Table of density of states near the Fermi level, density and volume per atom: crystals that contain tantalum

r2SCAN calculations in VASP gave the density of states near the Fermi level, density and volume per atom listed here for 8 crystals that contain tantalum.

```
crystal             DOS within 0.2 eV of the Fermi level (states/eV per atom)  density (g/cm³)  volume per atom (Å³)
HfTaSiO6 (Imm2)                                                           0.1              9.2                  9.66
TaW2N3 (Cm)                                                               0.4             15.7                 10.43
TaNbN2 (C2/m)                                                             0.3             11.6                 10.82
Ta3WC4 (C2/m)                                                             0.3             14.6                 11.01
TaPb2BiO6 (P4/mmm)                                                        0.2              9.8                 15.25
TaAl3 (I4/mmm)                                                            0.1              7.0                 15.62
TaNbRu2 (P4/mmm)                                                          0.8             12.4                 15.98
TaAgW2 (Cmm2)                                                             0.5             16.3                 16.71
```

Where the density is higher, the density of states near the Fermi level tends to be higher too. The trend fails for TaW2N3 against TaNbRu2. With the higher density (15.7 g/cm³ against 12.4 g/cm³), TaW2N3 has the lower density of states near the Fermi level (0.4 states/eV per atom against 0.8 states/eV per atom).